## A table of crystals of space group I-42m with their maximum zone-centre phonon frequency without LO shift and effective electron mass

For 9 crystals of space group I-42m, the maximum zone-centre phonon frequency without LO shift and effective electron mass given below were calculated with r2SCAN using the unnamed plane-wave code.

| crystal | max. phonon at Γ, no LO shift (cm⁻¹) | electron mass (mₑ) |
|---|---|---|
| In4SbAsP2 | 303 | 0.029 |
| AlAgHg2Te4 | 295 | 0.052 |
| Ga4SbAsP2 | 338 | 0.099 |
| GaCd2CuS4 | 329 | 0.148 |
| MgCu2SiS4 | 503 | 0.277 |
| Al4SbAsP2 | 400 | 0.279 |
| KMg2GaS4 | 360 | 0.284 |
| Be2AlCuS4 | 566 | 0.431 |
| SrTiAl2O6 | 808 | 1.429 |

The effective electron mass and the maximum zone-centre phonon frequency without LO shift tend to rise together: a larger effective electron mass usually means a higher maximum zone-centre phonon frequency without LO shift. For KMg2GaS4 and MgCu2SiS4, the effective electron mass is 0.284 mₑ and 0.277 mₑ, and the maximum zone-centre phonon frequency without LO shift is 360 cm⁻¹ and 503 cm⁻¹. Here the crystal with the larger effective electron mass has the lower maximum zone-centre phonon frequency without LO shift, against the tendency. Along Al4SbAsP2 0.279 mₑ, Ga4SbAsP2 0.099 mₑ, In4SbAsP2 0.029 mₑ, where one element is replaced by the next in its group, the effective electron mass drops step by step.